Comparing single layers by ionisation energy and band gap

Here we look at 9 single layers. For each one, the table gives the ionisation energy and band gap as calculated with LDA using GPAW. These calculations start from structures that had already been relaxed with PBE+D3(BJ).

```
crystal  ionisation energy (eV)  band gap (eV)
SiS2                      6.646           3.11
SnP2S6                    6.366           1.20
PbO                       5.081           2.32
MgZnBr4                   7.396           3.58
YCl3                      8.431           4.73
CdPb3O4                   4.252           1.44
Mg4H2O5                   3.841           2.71
TiSnF8                   10.977           3.91
P                         5.089           0.65
```

- A quick scan shows that the ionisation energy ranges from 3.841 eV for Mg4H2O5 up to 10.977 eV for TiSnF8.
- One trend stands out: when the band gap is larger, the ionisation energy is in most cases higher too.
- Not every pair follows it. Compare Mg4H2O5 and SnP2S6: the band gap of Mg4H2O5 is 2.71 eV, that of SnP2S6 is 1.20 eV, but for the ionisation energy we find 3.841 eV for Mg4H2O5 and 6.366 eV for SnP2S6, so the ionisation energy of Mg4H2O5 is lower.
- If we average separately, the 3 crystals that contain oxygen reach a mean ionisation energy of 4.391 eV, and the rest reach 7.484 eV.